This table collects formation energy, density, lattice parameter a and density of states near the Fermi level for 10 crystals of space group Pm-3, each calculated with AM05 in VASP 6.6.1.

| crystal | formation energy (eV/atom) | density (g/cm³) | a (Å) | DOS within 0.2 eV of the Fermi level (states/eV per atom) |
|---|---|---|---|---|
| Nb6GaSn | -0.204 | 8.782 | 5.21 | 1.55 |
| Nb6GaPb | -0.052 | 9.693 | 5.23 | 1.50 |
| Nb6GaPt | -0.317 | 10.060 | 5.14 | 1.49 |
| Nb6AlGa | -0.202 | 7.971 | 5.15 | 1.48 |
| RhIrMo6 | -0.058 | 12.122 | 4.92 | 1.21 |
| RhIrW6 | 0.003 | 19.289 | 4.94 | 0.99 |
| V6FeGe | -0.287 | 7.185 | 4.65 | 0.92 |
| V6RuGe | -0.322 | 7.626 | 4.71 | 0.87 |
| V6OsGe | -0.359 | 8.992 | 4.72 | 0.82 |
| Ta6RhIr | -0.397 | 17.236 | 5.10 | 0.46 |

Of all entries, Nb6GaSn has the highest density of states near the Fermi level (1.55 states/eV per atom) and Ta6RhIr the lowest (0.46 states/eV per atom). On the whole, lattice parameter a follows density of states near the Fermi level: where the density of states near the Fermi level is higher, the lattice parameter a tends to be larger.

The trend does not hold for V6FeGe and Ta6RhIr. Although the density of states near the Fermi level of V6FeGe is higher (0.92 states/eV per atom versus 0.46 states/eV per atom), its lattice parameter a is smaller (4.65 Å versus 5.10 Å). A mean density of states near the Fermi level of 1.50 states/eV per atom holds for the 4 crystals that contain niobium, against 0.88 states/eV per atom for the rest.